Properties of crystals of space group P4/mcc that contain phosphorus: volume per atom, lattice parameter c and formation energy

The table lists the volume per atom, lattice parameter c and formation energy of 6 crystals of space group P4/mcc that contain phosphorus, as calculated with PET-OMat-S in UPET. The mean atomic mass is derived from the chemical formula rather than from the calculations.

| crystal | volume per atom (Å³) | c (Å) | mean atomic mass (u) | formation energy (eV/atom) |
|---|---|---|---|---|
| Ti4NiP | 14.726 | 4.88 | 46.86 | −0.63 |
| Hf4NiP | 17.950 | 5.19 | 133.94 | −0.63 |
| Hf4CoP | 17.966 | 5.30 | 133.98 | −0.61 |
| Ta4CoP | 15.642 | 5.06 | 135.62 | −0.48 |
| Nb4CoP | 15.858 | 5.07 | 76.92 | −0.45 |
| CoW4P | 14.208 | 4.89 | 137.54 | −0.04 |

In general, the lattice parameter c is larger where the volume per atom is larger. An exception is seen for Ti4NiP and CoW4P: Ti4NiP has the larger volume per atom of the two (14.726 Å³ against 14.208 Å³), yet its lattice parameter c is smaller (4.88 Å against 4.89 Å).